# Table of elastic constant C33 and Drude plasma energy for crystals of two elements

This table covers 8 crystals of two elements. Its columns hold the elastic constant C33 and Drude plasma energy, which we obtain from PBEsol calculations in the unnamed plane-wave code.

```
crystal            C33 (GPa)  Drude plasma energy (eV)
NiSe (NiAs type)       204.8                      5.34
WC (WC type)           989.0                      3.31
CuIr (P-3m1)           395.9                      6.36
TiCu2 (P6/mmm)         257.3                      5.14
TaMo2 (CdI2 type)      357.8                      7.67
In2Pd (P4/mmm)         159.1                      6.95
Pd3Mo (I4/mmm)         343.0                      4.70
Ta2Re3 (R-3m)          521.3                      6.41
```

Here the elastic constant C33 gives no clear guide to the Drude plasma energy. We find the highest elastic constant C33 for WC, at 989.0 GPa, and the lowest elastic constant C33 for In2Pd, at 159.1 GPa.